Results for crystals that contain antimony: formation energy, maximum zone-centre phonon frequency without LO shift, density and mean nearest-neighbour distance

For 17 crystals that contain antimony, the following table gives the formation energy, maximum zone-centre phonon frequency without LO shift, density and mean nearest-neighbour distance as calculated with SevenNet-l3i5 in SevenNet 0.13.0.

```
crystal         structure  formation energy (eV/atom)  max. phonon at Γ, no LO shift (cm⁻¹)  density (g/cm³)  mean nearest-neighbour distance (Å)
AuBi8Sb              C222                       0.063                                 90.63             10.3                                 3.05
Fe3NiSb4             P2/m                      -0.081                                233.18              8.6                                 2.57
GeSb2Te2Se2          Imm2                      -0.099                                182.23              5.8                                 2.77
Zn3GaNi3Sb           Amm2                      -0.112                                239.58              8.3                                 2.55
Ga4InSb5             Imm2                      -0.125                                184.21              5.4                                 2.70
Li2Hg2Sn2Sb3As       Fmm2                      -0.133                                222.02              6.2                                 2.79
In4SbP3              Amm2                      -0.170                                312.55              4.8                                 2.62
TiCuSb           P6_3/mmc                      -0.198                                199.59              7.6                                 2.70
CoNiSbAs             P3m1                      -0.230                                255.38              8.2                                 2.46
Ga4Sb2AsP              Pm                      -0.236                                321.57              5.1                                 2.48
Al2SbAs             P-4m2                      -0.302                                329.85              3.8                                 2.57
Ti3Sn2Sb2            C2/m                      -0.332                                233.72              6.6                                 2.82
Ag3SbO4             P-43n                      -0.550                                607.83              6.6                                 2.11
ZnPbSb4O12          P-31m                      -1.399                                642.73              6.4                                 2.06
Ba4NbSbS8            C2/m                      -1.461                                333.60              4.2                                 2.69
LaSb3O9            C222_1                      -1.535                                803.72              4.5                                 1.92
K3SbO3              I-43m                      -1.547                                615.12              3.0                                 2.29
```

- Where the maximum zone-centre phonon frequency without LO shift is higher, the formation energy is mostly lower.
- An exception is Zn3GaNi3Sb: its maximum zone-centre phonon frequency without LO shift of 239.58 cm⁻¹ is higher than that of TiCuSb (199.59 cm⁻¹), while its formation energy of -0.112 eV/atom is higher than that of TiCuSb (-0.198 eV/atom).
- The same happens for Fe3NiSb4 and Ga4InSb5. Here Fe3NiSb4 has the higher maximum zone-centre phonon frequency without LO shift of the two, 233.18 cm⁻¹ against 184.21 cm⁻¹ for Ga4InSb5, and yet its formation energy is higher, at -0.081 eV/atom compared with -0.125 eV/atom.
- With 607.83 cm⁻¹ and 615.12 cm⁻¹, the maximum zone-centre phonon frequency without LO shift of Ag3SbO4 and K3SbO3 is almost equal, while the formation energy is -0.550 eV/atom for Ag3SbO4 and -1.547 eV/atom for K3SbO3.